For 11 crystals that contain silicon, the density, elastic constant C33 and Debye temperature were calculated with SevenNet-l3i5 using SevenNet, and the values are given below.

| crystal | density (g/cm³) | C33 (GPa) | elastic Debye temperature (K) |
|---|---|---|---|
| ThPt2Si2 (Fmmm) | 12.42 | 248 | 239 |
| Co2RuSi6 (P-3m1) | 5.31 | 228 | 294 |
| HfMoSiC (R3m) | 9.09 | 299 | 380 |
| CrMoSiC (R3m) | 6.49 | 341 | 389 |
| NbWSi3C5 (P3m1) | 6.01 | 418 | 454 |
| Zr4SiO10 (R-3m) | 5.70 | 319 | 468 |
| Si11C (P3m1) | 2.36 | 200 | 554 |
| Zr2SiGeO8 (I-4) | 5.42 | 294 | 591 |
| Si5GeSnC5 (P3m1) | 4.24 | 312 | 600 |
| Si3Ge3N8 (R3) | 4.61 | 427 | 762 |
| NbSi7C8 (P3m1) | 3.66 | 402 | 788 |

A tendency is seen for the density to fall as the Debye temperature rises: a higher Debye temperature mostly goes with a lower density. This tendency is not followed by NbWSi3C5 and Co2RuSi6. Although NbWSi3C5 has the higher Debye temperature (454 K, compared with 294 K for Co2RuSi6), its density of 6.01 g/cm³ is higher than the 5.31 g/cm³ of Co2RuSi6. The lowest density was calculated for Si11C and the highest for ThPt2Si2, with values of 2.36 g/cm³ and 12.42 g/cm³ respectively.